Volume per atom and elastic constant C11 for crystals that contain magnesium

For 12 crystals that contain magnesium, UPET calculations at the PET-OMAD-S level give the volume per atom and elastic constant C11 shown below.

\begin{tabular}{lrrr}
\hline
crystal & structure & volume per atom (Å³) & C11 (GPa) \\
\hline
MgCd3TeSe3 & P3m1 & 29.26 & 65.53 \\
LuMg6Sc & P-6m2 & 22.91 & 77.77 \\
MgS & P6\_3mc & 22.54 & 79.54 \\
MgZn2CdS4 & P3m1 & 21.37 & 96.06 \\
Mg8TeSe4S3 & R-3m & 19.88 & 119.59 \\
LiMgAs & half-Heusler & 19.40 & 93.86 \\
MgAgAuSn & F-43m & 18.94 & 65.55 \\
MgAgP & half-Heusler & 18.40 & 68.61 \\
MgZnO2 & P3m1 & 11.87 & 193.80 \\
MgGa2GeN4 & I-4 & 11.55 & 239.25 \\
MgSnO3 & R-3 & 11.34 & 282.64 \\
Mg3ZnGe2O8 & R-3m & 10.16 & 303.03 \\
\hline
\end{tabular}

As elastic constant C11 rises, volume per atom mostly falls. Against this tendency, the elastic constant C11 of MgZn2CdS4 exceeds that of MgAgP (96.06 GPa against 68.61 GPa), while its volume per atom is larger: 21.37 Å³ against 18.40 Å³. The elastic constant C11 of MgCd3TeSe3 (65.53 GPa) is close to that of MgAgAuSn (65.55 GPa). Their volumes per atom, 29.26 Å³ and 18.94 Å³, are not. The elastic constant C11 is highest for Mg3ZnGe2O8, at 303.03 GPa, and lowest for MgCd3TeSe3, at 65.53 GPa. Mean elastic constant C11: 259.82 GPa for the 3 crystals that contain oxygen, 100.64 GPa for the rest.